Density of states near the Fermi level, defect formation energy, maximum shift of a host atom and outward shift of the neighbours computed for silicon vacancies

Calculations with PBEsol in VASP 6.6.1 were carried out for 9 silicon vacancies, and the resulting density of states near the Fermi level, defect formation energy, maximum shift of a host atom and outward shift of the neighbours are tabulated below.

```
crystal	crystal structure	defect	DOS within 0.4 eV of the Fermi level (states/eV per atom)	defect formation energy (eV)	max. shift of a host atom (Å)	mean outward shift of neighbours (Å)
Si7Sn	P3m1	Si vacancy (site 1 of 7), cell of 31 atoms	0.17	3.116	0.398	-0.1
WSi2	Immm	Si vacancy, −0.5% biaxial strain in the (100) plane, cell of 26 atoms	0.33	2.880	0.132	0.0
Si4C	R3m	Si vacancy (site 8 of 8), cell of 29 atoms	0.22	0.906	0.591	-0.5
TiTaSi4	F222	Si vacancy (14-fold site), cell of 35 atoms	0.34	2.513	0.153	0.0
WMoSi4	C2/m	Si vacancy (next to 2 Mo, 5 Si and 3 W), cell of 35 atoms	0.30	3.048	0.134	0.0
Hf2TiNiSi8	Pm	Si vacancy (next to 2 Ni and 2 Si), cell of 23 atoms	0.39	1.020	0.601	-0.2
ZrHfTi2Si8	C222	Si vacancy (next to 2 Hf, 9 Si and 3 Ti), cell of 35 atoms	0.42	2.615	0.406	0.0
PtIrSi2	Pmc2_1	Si vacancy (next to 4 Ir, 2 Pt and 2 Si), cell of 31 atoms	0.27	3.332	0.119	0.0
NiSi2	fluorite	Si vacancy, cell of 23 atoms	0.28	1.037	0.066	0.1
```

- A maximum shift of a host atom of 0.601 Å is calculated for the Si vacancy in Hf2TiNiSi8, the largest value in the table. The smallest, 0.066 Å, belongs to the Si vacancy in NiSi2.
- Crystals with a larger outward shift of the neighbours tend to have a smaller maximum shift of a host atom.
- An exception is the Si vacancy in Hf2TiNiSi8: its outward shift of the neighbours is larger than that of the Si vacancy in Si4C (-0.2 Å against -0.5 Å), yet its maximum shift of a host atom is larger (0.601 Å against 0.591 Å).

All defects are taken as neutral. Their energies are given for atoms exchanged with the pure elements.